**Results for crystals of space group Cmcm: maximum atomic spin moment, band gap on the k-point mesh and formation energy**

Listed below are the maximum atomic spin moment, band gap on the k-point mesh and formation energy of 8 crystals of space group Cmcm, as calculated with PBE+U using VASP 6.6.1. Gaps under 0.1 eV are given as zero. Mean atomic masses were obtained from the chemical formulas rather than from the calculations.

```json
[
  {"crystal": "EuIn4Au", "max. spin moment of an atom (μB)": 6.7, "mean atomic mass (u)": 134.70, "gap on the k-point mesh (eV)": 0.0, "formation energy (eV/atom)": -0.39},
  {"crystal": "RbNiPbF7", "max. spin moment of an atom (μB)": 1.8, "mean atomic mass (u)": 48.43, "gap on the k-point mesh (eV)": 2.0, "formation energy (eV/atom)": -2.46},
  {"crystal": "Cs2VF6", "max. spin moment of an atom (μB)": 1.0, "mean atomic mass (u)": 47.86, "gap on the k-point mesh (eV)": 2.1, "formation energy (eV/atom)": -3.19},
  {"crystal": "CrIn2F5", "max. spin moment of an atom (μB)": 2.9, "mean atomic mass (u)": 47.08, "gap on the k-point mesh (eV)": 2.4, "formation energy (eV/atom)": -2.48},
  {"crystal": "V2InAgO6", "max. spin moment of an atom (μB)": 1.1, "mean atomic mass (u)": 42.06, "gap on the k-point mesh (eV)": 0.3, "formation energy (eV/atom)": -1.92},
  {"crystal": "BaNa2V2O7", "max. spin moment of an atom (μB)": 0.0, "mean atomic mass (u)": 33.10, "gap on the k-point mesh (eV)": 0.4, "formation energy (eV/atom)": -2.38},
  {"crystal": "TiCo2O5", "max. spin moment of an atom (μB)": 0.0, "mean atomic mass (u)": 30.72, "gap on the k-point mesh (eV)": 1.1, "formation energy (eV/atom)": -2.04},
  {"crystal": "CaMgV2O6", "max. spin moment of an atom (μB)": 1.0, "mean atomic mass (u)": 26.23, "gap on the k-point mesh (eV)": 0.7, "formation energy (eV/atom)": -2.73}
]
```

When the crystals are divided according to whether they contain indium, the mean maximum atomic spin moment is 3.6 μB for the 3 that do and 0.8 μB for those that do not. In general, a higher mean atomic mass is accompanied by a larger maximum atomic spin moment. An exception to this trend is BaNa2V2O7: its mean atomic mass is higher than that of CaMgV2O6 (33.10 u vs 26.23 u), yet its maximum atomic spin moment is smaller (0.0 μB vs 1.0 μB).